Maximum atomic spin moment and density of states near the Fermi level of crystals that contain ruthenium

Here we collect 15 crystals that contain ruthenium together with their maximum atomic spin moment and density of states near the Fermi level. Every value was calculated with LAK, using VASP 6.6.1. The atomic positions and cell shapes come from an earlier relaxation with r2SCAN.

<table>
<tr><th>crystal</th><th>max. spin moment of an atom (μB)</th><th>DOS within 0.2 eV of the Fermi level (states/eV per atom)</th></tr>
<tr><td>CoRuMo2 (P3m1)</td><td>1.804</td><td>0.8</td></tr>
<tr><td>AlCoRu (half-Heusler)</td><td>2.147</td><td>0.6</td></tr>
<tr><td>SrTiRu2O6 (P4/mmm)</td><td>1.065</td><td>0.5</td></tr>
<tr><td>Sr2HfRuO6 (I4/m)</td><td>1.433</td><td>0.3</td></tr>
<tr><td>KRu2BiO6 (Imm2)</td><td>1.424</td><td>0.3</td></tr>
<tr><td>KLaRu2O6 (I-42m)</td><td>1.427</td><td>0.3</td></tr>
<tr><td>KLaRu2O6 (Imm2)</td><td>1.429</td><td>0.3</td></tr>
<tr><td>FeRuBi2O6 (Cm)</td><td>4.110</td><td>0.2</td></tr>
<tr><td>Ba2ZrRuO6 (P4/mmm)</td><td>1.490</td><td>0.2</td></tr>
<tr><td>Ba2NbRuO6 (P4/mmm)</td><td>0.836</td><td>0.2</td></tr>
<tr><td>Sr2NbRuO6 (P4/mmm)</td><td>0.894</td><td>0.2</td></tr>
<tr><td>FeRuSb2O6 (Cm)</td><td>4.114</td><td>0.2</td></tr>
<tr><td>Sr2TiRuO6 (P4/mmm)</td><td>1.458</td><td>0.1</td></tr>
<tr><td>Ti2FeRuO6 (Cm)</td><td>3.726</td><td>0.1</td></tr>
<tr><td>Sr2RuSnO6 (P4/mmm)</td><td>1.436</td><td>0.1</td></tr>
</table>

If we sort the crystals by density of states near the Fermi level, their maximum atomic spin moment follows no clear pattern.